### Calculated band gaps of crystals of three elements

The table below lists the band gaps of 12 crystals of three elements, as they were calculated with r2SCAN0 in VASP 6.6.1. The crystal structures had been relaxed beforehand with PBEsol. Unlike the other columns, the mean atomic mass was not calculated but taken from the chemical formula.

```
crystal,band gap (eV),mean atomic mass (u)
Al3As2P (Imm2),2.98,43.63
MgSeO4 (Cmcm),6.21,27.88
Ga3AsP2 (P3m1),2.97,57.67
ScGaO3 (R-3),7.45,32.54
AlBSb2 (P-4m2),1.34,70.33
ScAlN2 (P3m1),5.64,24.99
Ga3As2P (Imm2),2.75,65.00
NaTaO3 (P4/mbm),4.80,50.39
Hg5SeS4 (R3m),0.82,121.02
CsHgBr3 (P6_3/mmc),3.75,114.64
Cd2TeS (P3m1),1.87,96.12
Mg5SeS4 (R3m),4.86,32.87
```

Where the band gap was larger, the mean atomic mass was mostly lower. This did not hold for CsHgBr3 and Ga3As2P. The band gap of CsHgBr3 was larger (3.75 eV against 2.75 eV), while its mean atomic mass was higher (114.64 u against 65.00 u). The largest band gap in the table was that of ScGaO3, 7.45 eV, and the smallest was that of Hg5SeS4, 0.82 eV. Splitting the table into the 3 crystals that contain oxygen and the rest gave mean values of the band gap of 6.15 eV and 3.00 eV, respectively.